**Table of Young's modulus, elastic constant C13, formation energy and density: crystals that contain tantalum**

Logged here are 10 crystals that contain tantalum with their Young's modulus, elastic constant C13, formation energy and density, computed at the r2SCAN level using GPAW.

| crystal | Young's modulus (GPa) | C13 (GPa) | formation energy (eV/atom) | density (g/cm³) |
|---|---|---|---|---|
| TaSe4 (P4/mcc) | 96.4 | 12.7 | -0.5591 | 7.2 |
| HfTaSi2 (P4/mmm) | 173.5 | 45.8 | -0.3170 | 9.6 |
| HfTaGe2 (P4/mmm) | 177.7 | 45.0 | -0.2986 | 11.1 |
| TaNbSi2 (P4/mmm) | 192.7 | 49.7 | -0.1482 | 8.1 |
| TaAs (I4_1md) | 254.4 | 126.6 | -0.6423 | 12.2 |
| TaP (I4_1md) | 313.0 | 135.2 | -1.0244 | 11.1 |
| TaP (WC type) | 325.0 | 156.8 | -1.0236 | 11.1 |
| HfTaB2 (P4/mmm) | 336.7 | 83.0 | -0.6032 | 12.2 |
| ZrTaC2 (P4/mmm) | 495.0 | 121.8 | -0.9065 | 10.3 |
| HfTaC2 (P4/mmm) | 523.5 | 125.6 | -0.9506 | 13.5 |

For elastic constant C13, the extremes are TaP (WC type) at 156.8 GPa and TaSe4 at 12.7 GPa, the former being the highest and the latter the lowest in the set. On the whole, crystals with a higher elastic constant C13 have a lower formation energy. The tendency is not without exceptions.

Compare TaNbSi2 and TaSe4. Although TaNbSi2 has the higher elastic constant C13 (49.7 GPa, with 12.7 GPa for TaSe4), its formation energy is higher, at -0.1482 eV/atom against -0.5591 eV/atom. With just one element replaced by the next in its group, the elastic constant C13 goes down step by step: HfTaC2 125.6 GPa, HfTaSi2 45.8 GPa, HfTaGe2 45.0 GPa.